**Table of longitudinal speed of sound, volume per atom and elastic constant C13 for crystals of space group P3m1 that contain nitrogen**

For 7 crystals of space group P3m1 that contain nitrogen, we calculated the longitudinal speed of sound, volume per atom and elastic constant C13 with PET-OMat-S, running UPET 0.3.1. Here is what came out.

| crystal | longitudinal speed of sound (km/s) | volume per atom (Å³) | C13 (GPa) |
|---|---|---|---|
| EuGeN2 | 3.94 | 16.293 | 82 |
| Cu2NCl | 4.21 | 14.850 | 24 |
| NbVN | 6.95 | 12.333 | 156 |
| ZrTiRuN3 | 7.29 | 10.500 | 204 |
| TiTaCrN3 | 6.64 | 9.705 | 196 |
| TiCrMoN3 | 7.34 | 9.491 | 212 |
| TaCr2CN2 | 7.76 | 9.164 | 155 |

Where the volume per atom is larger, the longitudinal speed of sound is usually lower. NbVN and TiTaCrN3 go against this. The volume per atom of NbVN is larger (12.333 Å³ versus 9.705 Å³), but its longitudinal speed of sound, 6.95 km/s, is higher than the 6.64 km/s of TiTaCrN3. The 3 crystals that contain chromium have a mean volume per atom of 9.453 Å³, compared with 13.494 Å³ for the rest. None of the other crystals reaches the volume per atom of EuGeN2, which is 16.293 Å³, and none goes below that of TaCr2CN2, which is 9.164 Å³.